## Results for films that contain silicon: electron affinity, minimum direct gap and mean nearest-neighbour distance

Runs with PBE in the unnamed code give the electron affinity, minimum direct gap and mean nearest-neighbour distance of 9 films that contain silicon shown below.

| crystal | crystal structure | film | electron affinity (eV) | minimum direct gap (eV) | mean nearest-neighbour distance (Å) |
|---|---|---|---|---|---|
| SiO2(110) | rutile | 12.0 Å | 4.031 | 3.932 | 1.74 |
| SnSiO4(100) | I-4 | 7.9 Å | 5.359 | 3.055 | 1.69 |
| SiGeO4(001) | P2_1 | 14.3 Å | 5.301 | 2.788 | 1.65 |
| SiGeN2O(010) | Cm | 9.0 Å | 4.697 | 1.904 | 1.70 |
| Si3Ge3Sn2C2(010) | Cm | 3.8 Å | 3.945 | 1.111 | 2.05 |
| Si3Ge2Sn2C3(11-20) | R3m | 3.6 Å | 4.030 | 0.758 | 2.00 |
| Si3PbC4(11-20) | P3m1 | 8.1 Å | 3.934 | 0.325 | 1.85 |
| SnGeSiC(11-20) | R3m | 7.5 Å | 4.284 | 0.291 | 2.06 |
| Si2SnO6(001) | – | 8 Å, Sn at the surface | 4.460 | 0.217 | 1.81 |

Of all entries, Si2SnO6(001) shows the smallest minimum direct gap, 0.217 eV, and SiO2(110) the largest minimum direct gap, 3.932 eV. Sorting by mean nearest-neighbour distance roughly reverses the order by minimum direct gap: the larger the mean nearest-neighbour distance, the smaller the minimum direct gap, on the whole. Exceptions exist, among them Si3Ge3Sn2C2(010) and Si2SnO6(001). The mean nearest-neighbour distance of Si3Ge3Sn2C2(010) is larger (2.05 Å versus 1.81 Å), while its minimum direct gap is larger (1.111 eV versus 0.217 eV). Another case: SiO2(110) shows a larger mean nearest-neighbour distance than SiGeO4(001) does (1.74 Å and 1.65 Å), and still its minimum direct gap, at 3.932 eV, is larger than the 2.788 eV of SiGeO4(001). Averaged over the 5 crystals that contain oxygen, the minimum direct gap is 2.379 eV. The others average 0.621 eV.